**Results for crystals of space group Immm: formation energy and mean nearest-neighbour distance**

For 9 crystals of space group Immm, the formation energy and mean nearest-neighbour distance were calculated with r2SCAN. The calculations were performed with VASP 6.6.1, and the results are collected in the table.

```
crystal,formation energy (eV/atom),mean nearest-neighbour distance (Å)
RuSi3O8,-2.4141,1.790
Nb3RuO8,-2.5203,2.007
Ti4VCN4,-1.6652,2.104
Zr4MoN5,-1.6378,2.251
Co2NiPd2Si10,-0.3149,2.324
GaSnCl5,-1.0690,2.409
VW3Si8,-0.3324,2.568
SnPb4S5,-0.6174,2.955
Pb3Se2S,-0.6747,3.021
```

Of the crystals listed, Co2NiPd2Si10 has the highest formation energy (-0.3149 eV/atom) and Nb3RuO8 the lowest formation energy (-2.5203 eV/atom). In general, a larger mean nearest-neighbour distance is accompanied by a higher formation energy. An exception to this trend is Pb3Se2S: its mean nearest-neighbour distance is larger than that of Co2NiPd2Si10 (3.021 Å vs 2.324 Å), yet its formation energy is lower (-0.6747 eV/atom vs -0.3149 eV/atom).